## Computed work function and density of states near the Fermi level for films with (110) faces

Listed below are the work function and density of states near the Fermi level of 7 films with (110) faces, as calculated with RPBE in PySCF 2.15.1. The calculations were carried out on structures that had already been relaxed with PBEsol.

```
crystal    crystal structure                     film  work function (eV)  DOS within 0.2 eV of the Fermi level (states/eV per atom)
La(110)                  fcc                   10.9 Å               2.657                                                       1.39
Li(110)                    –  10 Å, Li at the surface               3.484                                                       0.49
Sn(110)             I4_1/amd                   10.3 Å               4.101                                                       0.53
LiPb(110)                  –  10 Å, Pb at the surface               4.215                                                       0.46
TaNb(110)          CsCl type                   11.6 Å               4.676                                                       1.34
W(110)                   bcc                   13.4 Å               4.817                                                       0.61
Ta(110)                  bcc                    7.0 Å               4.867                                                       1.30
```

Values of the density of states near the Fermi level range from 0.46 states/eV per atom for LiPb(110) to 1.39 states/eV per atom for La(110). Within this set, the work function cannot be inferred from the density of states near the Fermi level, as no clear trend connects the two.